**Calculated outward shift of the neighbours and defect formation energy for tungsten vacancies in crystals that contain carbon**

We calculated outward shift of the neighbours and defect formation energy for 8 tungsten vacancies in crystals that contain carbon. The runs used PET-MAD-S 1.6 in UPET 0.3.1. Results are in the table.

```
crystal,crystal structure,defect,mean outward shift of neighbours (Å),defect formation energy (eV)
WMoC2,Pmm2,"W vacancy, cell of 31 atoms",0.07,5.075
WSiC2,P3m1,"W vacancy (site 2 of 2), cell of 31 atoms",0.09,2.476
ZrWC,P3m1,"W vacancy, cell of 26 atoms",0.08,3.595
WMoC,P2_12_12,"W vacancy, cell of 23 atoms",-0.06,2.299
W2C,P-31m,"W vacancy, cell of 26 atoms",-0.07,1.978
Ti3WC4,R-3m,"W vacancy, cell of 31 atoms",0.00,3.470
TaWC2,P-6m2,"W vacancy, cell of 31 atoms",0.07,2.503
NbW2Mo2C5,P3m1,"W vacancy (site 2 of 2), cell of 39 atoms",0.10,5.946
```

The outward shift of the neighbours of the W vacancy in NbW2Mo2C5 is the largest in the set (0.10 Å). The outward shift of the neighbours of the W vacancy in W2C is the smallest (-0.07 Å). Crystals with a higher defect formation energy mostly have a larger outward shift of the neighbours as well. The W vacancy in WMoC2 and the W vacancy in WSiC2 go against this. The W vacancy in WMoC2 has the higher defect formation energy (5.075 eV against 2.476 eV), yet its outward shift of the neighbours is smaller: 0.07 Å against 0.09 Å. Defects are taken as neutral, and atoms are exchanged with the pure elements in the energies given.